Elastic constant C11 and elastic constant C33 for a set of crystals that contain titanium

For 13 crystals that contain titanium, the table gives the elastic constant C11 and elastic constant C33. The calculations used LDA as implemented in VASP 6.6.1.

```
crystal      structure  C11 (GPa)  C33 (GPa)
Ca2ZrTiS2O4       I4mm      228.8      120.4
TiSnPb2O6       P4/mmm      321.1      320.7
HfTi2CN2         P-3m1      526.8      509.4
TiO2            P6_222      101.7      109.8
TiAsCl            P3m1      114.4       50.0
BaTiO3             R3m      297.1      291.2
TiSi2C3          I-4m2      418.8      336.1
TiSiC2           P-4m2      378.4      317.1
TiSi3C4           P3m1      425.1      416.5
TiSiC2            P3m1      359.9      188.8
ZrTiSn2S2O4       I4mm      213.5       92.2
TiSnS4             I-4       31.4       47.1
TiO2            rutile      292.9      521.7
```

The highest elastic constant C11 in the table is that of HfTi2CN2, 526.8 GPa. The lowest is that of TiSnS4, 31.4 GPa. There is a tendency for the elastic constant C33 to increase with the elastic constant C11. For TiSiC2 (P-4m2) and TiO2 (rutile) the order is not as expected. TiSiC2 (P-4m2) has a higher elastic constant C11 (378.4 GPa against 292.9 GPa) and a lower elastic constant C33 (317.1 GPa against 521.7 GPa).